For 11 films that contain zinc we calculated the work function and density of states near the Fermi level with r2SCAN in the unnamed code, and the table collects those values. Before these calculations, the crystal structures had already been relaxed with PBEsol.

| crystal | crystal structure | film | work function (eV) | DOS within 0.2 eV of the Fermi level (states/eV per atom) |
|---|---|---|---|---|
| ZnAl4Ni(100) | I422 | 6.0 Å | 4.4 | 0.39 |
| ZnAlIr4B4(110) | C2/m | 11.3 Å | 4.9 | 0.44 |
| ZnAlCo4Cu2(001) | – | 8 Å, Zn at the surface | 4.7 | 0.64 |
| ZnAl3C3(11-20) | R3m | 5.1 Å | 4.2 | 0.16 |
| Li6ZnAg(10-10) | R-3m | 3.9 Å | 2.6 | 0.43 |
| Li3Zn2Ag5(110) | – | 11 Å, Zn at the surface | 4.3 | 0.34 |
| ZnGaAu(10-10) | – | 12 Å, Au at the surface | 4.7 | 0.35 |
| Sr3Zn4Sb4(110) | Immm | 13.1 Å | 3.0 | 0.33 |
| MgZnCuO3(11-20) | P3m1 | 9.6 Å | 5.0 | 0.22 |
| Zn2NiPt(110) | Pmmm | 10.7 Å | 4.9 | 0.38 |
| Zn3Ga3AgAu2(10-10) | – | 12 Å, Ag at the surface | 4.6 | 0.32 |

Among these crystals, ZnAlCo4Cu2(001) has the highest density of states near the Fermi level, 0.64 states/eV per atom, while ZnAl3C3(11-20) has the lowest, 0.16 states/eV per atom. For work function and density of states near the Fermi level, there's no clear pattern across the table.